Using SIESTA 5.4.2 with vdW-DF-cx, we calculated the formation energy and net spin moment per atom of 7 crystals that contain chlorine, and the results are collected in the table. Values of mean atomic mass follow from the formula alone.

| crystal | formation energy (eV/atom) | mean atomic mass (u) | net moment per atom (μB) |
|---|---|---|---|
| Ti2I3Cl3 (Pm) | −1.6218 | 72.8 | 0.00 |
| CsNiCl3 (P6_3/mmc) | −1.4984 | 59.6 | 0.40 |
| VMoCl6 (P-31m) | −1.2730 | 44.9 | 0.45 |
| NiCl2 (fluorite) | −0.3136 | 43.2 | 0.67 |
| NiCl2 (CdI2 type) | −0.8461 | 43.2 | 0.67 |
| NiCl2 (R-3m) | −0.8438 | 43.2 | 0.67 |
| ScVCl6 (P-31m) | −1.9341 | 38.6 | 0.25 |

In general, a larger net spin moment per atom goes with a higher formation energy in this table. Consider ScVCl6 and Ti2I3Cl3. Although the net spin moment per atom of ScVCl6 is larger (0.25 μB against 0.00 μB), its formation energy is lower: −1.9341 eV/atom against −1.6218 eV/atom.